Change in volume per atom and substitution energy across a set of point defects in crystals that contain selenium

Each row of the table is one of 12 point defects in crystals that contain selenium, and the columns give the change in volume per atom and substitution energy. These values were obtained by calculation with PBE+D3(BJ) in VASP 6.6.1.

| crystal | crystal structure | defect | change in volume (%) | substitution energy (eV) |
|---|---|---|---|---|
| BiSb3Te3Se3 | R3m | Br-doped, cell of 30 atoms | 1.262 | −0.022 |
| Mo4TeSe5S2 | P3m1 | P-doped, cell of 36 atoms | −0.491 | 1.474 |
| MoSnSe2S2 | P3m1 | Sc-doped, cell of 24 atoms | −0.972 | −3.801 |
| Sn3Se2S4 | P-3m1 | Al-doped, cell of 36 atoms | −3.419 | −0.505 |
| NbWTeSe3 | Pm | Sb-doped, cell of 24 atoms | −0.980 | 1.200 |
| HfTeSe | P3m1 | Cl-doped, cell of 27 atoms | −0.337 | −0.301 |
| W3MoSe8 | Pmm2 | Cl-doped, cell of 24 atoms | −1.219 | 1.021 |
| Al4TeSe2S | P3m1 | Ge-doped, +0.75% biaxial strain in the (0001) plane, cell of 32 atoms | −0.289 | 1.614 |
| HfSnSe3S | P3m1 | Cl-doped, cell of 24 atoms | 1.485 | −0.326 |
| Hf2Te2SeS | P3m1 | La-doped, cell of 36 atoms | 3.207 | 0.339 |
| Ti3Te4Se2 | P3m1 | Cl-doped, cell of 36 atoms | 0.195 | −0.467 |
| GaInSe2 | P3m1 | Al-doped, cell of 32 atoms | 0.029 | −0.241 |

Scanning the substitution energy column, you will find the largest value for Ge-doped Al4TeSe2S, at 1.614 eV, and the smallest for Sc-doped MoSnSe2S2, at −3.801 eV. For change in volume per atom and substitution energy, this table shows no clear relation. The 3 crystals that contain tin have a mean substitution energy of −1.544 eV. For the others the mean is 0.513 eV.